### Computed formation energy and elastic constant C12 for crystals of three elements

This table covers 8 crystals of three elements. The formation energy and elastic constant C12 shown for each were computed with rev-vdW-DF2, and the runs were done in CP2K 2026.2.

<table>
<tr><th>crystal</th><th>formation energy (eV/atom)</th><th>C12 (GPa)</th></tr>
<tr><td>WSeS (P-6m2)</td><td>−0.76</td><td>46</td></tr>
<tr><td>Sc3InC (Pm-3m)</td><td>−0.75</td><td>42</td></tr>
<tr><td>TaAsF (P3m1)</td><td>−1.06</td><td>219</td></tr>
<tr><td>TiAlC2 (P4/mmm)</td><td>−0.17</td><td>162</td></tr>
<tr><td>SiPbC2 (P-6m2)</td><td>1.59</td><td>208</td></tr>
<tr><td>Ta3InC (Pm-3m)</td><td>−0.04</td><td>202</td></tr>
<tr><td>HfSeS (R3m)</td><td>−1.41</td><td>51</td></tr>
<tr><td>HfTaSe4 (P-6m2)</td><td>−1.02</td><td>60</td></tr>
</table>

Of all the crystals listed, TaAsF has the highest elastic constant C12 (219 GPa) and Sc3InC the lowest (42 GPa). Sorting the crystals by elastic constant C12 does not put them in any recognizable order of formation energy.